We calculated the maximum zone-centre phonon frequency without LO shift and volume per atom of 14 crystals that contain cadmium with r2SCAN+D4, using the unnamed plane-wave code. The values are collected below.

| crystal | structure | max. phonon at Γ, no LO shift (cm⁻¹) | volume per atom (Å³) |
|---|---|---|---|
| In2CdO4 | spinel | 609 | 13.807 |
| CdF2 | fluorite | 316 | 12.947 |
| CdHg3Te4 | P-4m2 | 146 | 35.021 |
| Mg3Zn2CdSe6 | P31m | 297 | 25.184 |
| Cd4SeS3 | P3m1 | 298 | 25.922 |
| SrCd2O3 | Immm | 566 | 14.792 |
| RbCdF3 | cubic perovskite | 429 | 17.107 |
| CdHgS2 | R3m | 295 | 25.412 |
| ZnCd2S3 | Imm2 | 319 | 23.012 |
| Ca2CdO3 | P-3m1 | 510 | 13.372 |
| CdS | zinc blende | 233 | 25.098 |
| CdS | wurtzite | 300 | 25.110 |
| SrZnCdAs2 | P3m1 | 192 | 23.974 |
| Cd2SeS | P4/mmm | 209 | 21.377 |

The volume per atom is largest for CdHg3Te4 and smallest for CdF2, with values of 35.021 Å³ and 12.947 Å³. Sorting by volume per atom roughly reverses the order by maximum zone-centre phonon frequency without LO shift: a larger volume per atom mostly goes with a lower maximum zone-centre phonon frequency without LO shift. Cd4SeS3 and SrZnCdAs2 break the pattern. Cd4SeS3 has the larger volume per atom, 25.922 Å³ to 23.974 Å³, but its maximum zone-centre phonon frequency without LO shift is higher, 298 cm⁻¹ to 192 cm⁻¹. Among the 3 crystals that contain oxygen, the volume per atom averages 13.990 Å³. The other crystals average 23.651 Å³.